Results for sheets that contain vanadium: density of states near the Fermi level and net spin moment per atom

Listed are 8 sheets that contain vanadium with their density of states near the Fermi level and net spin moment per atom, as calculated in VASP 6.6.1 with r2SCAN+rVV10. These calculations used structures relaxed previously with PBE+D3(BJ).

| crystal | form | DOS within 0.2 eV of the Fermi level (states/eV per atom) | net moment per atom (μB) |
|---|---|---|---|
| VSnSe4 | single layer | 0.40 | 0.182 |
| VPBr | single layer | 0.56 | 0.216 |
| HfVS4 | single layer | 0.33 | 0.167 |
| V2CO2 | 3 layers | 0.50 | 0.356 |
| VTe2 | 3 layers | 0.58 | 0.441 |
| VSnSeS3 | single layer | 0.42 | 0.170 |
| HfVSe4 | 2 layers | 0.31 | 0.193 |
| VSn2S6 | single layer | 0.11 | 0.111 |

Of the crystals listed, VTe2 had the highest density of states near the Fermi level, 0.58 states/eV per atom, and VSn2S6 the lowest density of states near the Fermi level, 0.11 states/eV per atom. A tendency showed between density of states near the Fermi level and net spin moment per atom: the two mostly rose together.

Against this tendency, VSnSeS3 had a higher density of states near the Fermi level than HfVSe4 (0.42 states/eV per atom and 0.31 states/eV per atom) but a smaller net spin moment per atom (0.170 μB and 0.193 μB). Of the crystals listed, 3 contain sulfur. Their mean density of states near the Fermi level was 0.29 states/eV per atom, that of the others 0.47 states/eV per atom.